# Computed maximum atomic spin moment and band gap of crystals that contain manganese

Here we have 11 crystals that contain manganese, and the table gives their maximum atomic spin moment and band gap as we calculate them with PBEsol+U in VASP. Before these calculations, we relax the crystal structures with a different method, r2SCAN. The formula alone fixes the mean atomic mass, so that column needs no calculation.

```
crystal             structure  max. spin moment of an atom (μB)  band gap (eV)  mean atomic mass (u)
SrMn2BiO6                I4mm                               3.5           0.00                    50
MnNi2O4                spinel                               3.9           0.00                    34
La2MnGaO6                 R-3                               4.0           0.00                    50
MnPbSbF                P4/nmm                               4.4           0.22                   101
Sc4MnZnSe8              F-43m                               4.5           0.27                    67
Mn2Cd4Se3S3              P3m1                               4.6           0.52                    74
CaMnSbF                P4/nmm                               4.4           0.76                    59
BaMnSbF                P4/nmm                               4.4           1.02                    83
SrMnSbF                P4/nmm                               4.4           1.02                    71
Cs4MnNi3F12              R-3m                               4.7           3.60                    50
RbMnF3       cubic perovskite                               4.6           4.09                    39
```

The table shows a clear tendency. Crystals whose maximum atomic spin moment is larger mostly have a band gap that is larger too. Sc4MnZnSe8 breaks this: its maximum atomic spin moment is 4.5 μB against 4.4 μB for BaMnSbF, so it has the larger maximum atomic spin moment, yet its band gap of 0.27 eV is smaller than the 1.02 eV of BaMnSbF. Of all these crystals, SrMn2BiO6 shows the smallest maximum atomic spin moment at 3.5 μB, while Cs4MnNi3F12 reaches 4.7 μB, the largest maximum atomic spin moment here.